The table gives calculated net spin moment per atom and band gap on the k-point mesh for 10 crystals of four elements. The calculations were done in VASP 6.6.1 at the r2SCAN level. We did not relax the structures in this step. They had already been relaxed with PBE+U. Gaps under 0.1 eV are given as zero.

```
crystal,structure,net moment per atom (μB),gap on the k-point mesh (eV)
CsRbVF7,Pmmn,0.000,2.5
Ba3Cr2MoO9,P6_3/mmc,0.000,1.5
Mg2CrPO6,Cmcm,0.000,0.3
Sr3VCr2O9,P6_3/mmc,0.000,0.0
Mn7Cr4CoO16,C222,0.071,0.8
Rb3MnCu2F9,P4/mmm,0.200,0.0
Mg2V2CoO8,Cmce,0.231,1.1
MnZn2Cr2O8,P2_1/c,0.538,0.0
LiMn2Ge3O9,P-1,0.600,1.0
Sr2Ca2Mn2O7,P2_1/c,0.616,1.3
```

We looked for a link between the band gap on the k-point mesh and the net spin moment per atom, but in this table there is no clear one. On average, the net spin moment per atom is 0.405 μB for the 5 crystals that contain manganese and 0.046 μB for the rest.